# Table of gap between filled and empty levels, defect formation energy and maximum atomic spin moment, copper interstitials

Scope: 9 copper interstitials. Quantities: gap between filled and empty levels, defect formation energy and maximum atomic spin moment. All were calculated with r2SCAN in VASP 6.6.1.

```json
[
  {"crystal": "TiC", "crystal structure": "zinc blende", "defect": "Cu interstitial, cell of 55 atoms", "gap between filled and empty levels (eV)": 0.0, "defect formation energy (eV)": -0.340, "max. spin moment of an atom (μB)": 0.0},
  {"crystal": "Ag10SbPS8", "crystal structure": "Cm", "defect": "Cu interstitial, cell of 41 atoms", "gap between filled and empty levels (eV)": 0.1, "defect formation energy (eV)": 1.029, "max. spin moment of an atom (μB)": 0.2},
  {"crystal": "K2O", "crystal structure": "antifluorite", "defect": "Cu interstitial, cell of 49 atoms", "gap between filled and empty levels (eV)": 1.3, "defect formation energy (eV)": 2.880, "max. spin moment of an atom (μB)": 0.3},
  {"crystal": "CaBr2", "crystal structure": "P4_2/mnm", "defect": "Cu interstitial, cell of 25 atoms", "gap between filled and empty levels (eV)": 0.6, "defect formation energy (eV)": 3.348, "max. spin moment of an atom (μB)": 0.3},
  {"crystal": "Cs2SiF6", "crystal structure": "Fm-3m", "defect": "Cu interstitial, cell of 37 atoms", "gap between filled and empty levels (eV)": 1.1, "defect formation energy (eV)": 3.837, "max. spin moment of an atom (μB)": 0.3},
  {"crystal": "CaCN2", "crystal structure": "R-3m", "defect": "Cu interstitial, cell of 53 atoms", "gap between filled and empty levels (eV)": 0.5, "defect formation energy (eV)": 3.882, "max. spin moment of an atom (μB)": 0.1},
  {"crystal": "LaOF", "crystal structure": "R-3m", "defect": "Cu interstitial, cell of 25 atoms", "gap between filled and empty levels (eV)": 0.5, "defect formation energy (eV)": 4.405, "max. spin moment of an atom (μB)": 0.3},
  {"crystal": "CaZnF4", "crystal structure": "I4_1/a", "defect": "Cu interstitial, cell of 25 atoms", "gap between filled and empty levels (eV)": 0.2, "defect formation energy (eV)": 4.419, "max. spin moment of an atom (μB)": 0.2},
  {"crystal": "Al3BN4", "crystal structure": "Cmc2_1", "defect": "Cu interstitial, cell of 33 atoms", "gap between filled and empty levels (eV)": 0.4, "defect formation energy (eV)": 6.675, "max. spin moment of an atom (μB)": 0.1}
]
```

The gap between filled and empty levels ranges from 0.0 eV for the Cu interstitial in TiC to 1.3 eV for the Cu interstitial in K2O. Sorting by maximum atomic spin moment roughly sorts by gap between filled and empty levels too. A larger maximum atomic spin moment mostly means a larger gap between filled and empty levels. The Cu interstitial in Ag10SbPS8 and the Cu interstitial in CaCN2 do not fit. With 0.2 μB against 0.1 μB, the Cu interstitial in Ag10SbPS8 has the larger maximum atomic spin moment. Its gap between filled and empty levels, 0.1 eV, is nonetheless smaller than that of the Cu interstitial in CaCN2, 0.5 eV. Defects are taken as neutral, and atoms are exchanged with the pure elements in the energies given.